Calculated basal-plane product of resistivity and mean free path and lattice parameter c of crystals of space group R-3m

The table below gives the basal-plane product of resistivity and mean free path and lattice parameter c of 10 crystals of space group R-3m, calculated with PBE in GPAW 26.7.0. Mean atomic masses are taken from the formulae and do not come from the calculations.

| crystal | basal-plane product of resistivity and mean free path (×10⁻¹⁶ Ω m²) | c (Å) | mean atomic mass (u) |
|---|---|---|---|
| RuMo | 4.217 | 13.468 | 98.5 |
| IrMo | 4.846 | 13.679 | 144.1 |
| TiTaC2 | 9.710 | 15.249 | 63.2 |
| ZrTaC2 | 10.769 | 15.923 | 74.0 |
| TiTaSi2 | 11.582 | 17.854 | 71.2 |
| ZrMoSi2 | 11.991 | 17.825 | 60.8 |
| TiTaGe2 | 12.879 | 18.200 | 93.5 |
| Li3In2 | 15.093 | 14.634 | 50.1 |
| HfTiC2 | 26.421 | 15.559 | 62.6 |
| Bi | 82.780 | 12.130 | 209.0 |

The values of basal-plane product of resistivity and mean free path span the interval between RuMo, with 4.217 ×10⁻¹⁶ Ω m², and Bi, with 82.780 ×10⁻¹⁶ Ω m². In this table the mean atomic mass and the basal-plane product of resistivity and mean free path show no clear relation. In the series TiTaC2 9.710 ×10⁻¹⁶ Ω m², TiTaSi2 11.582 ×10⁻¹⁶ Ω m², TiTaGe2 12.879 ×10⁻¹⁶ Ω m², the basal-plane product of resistivity and mean free path rises at each step down the group.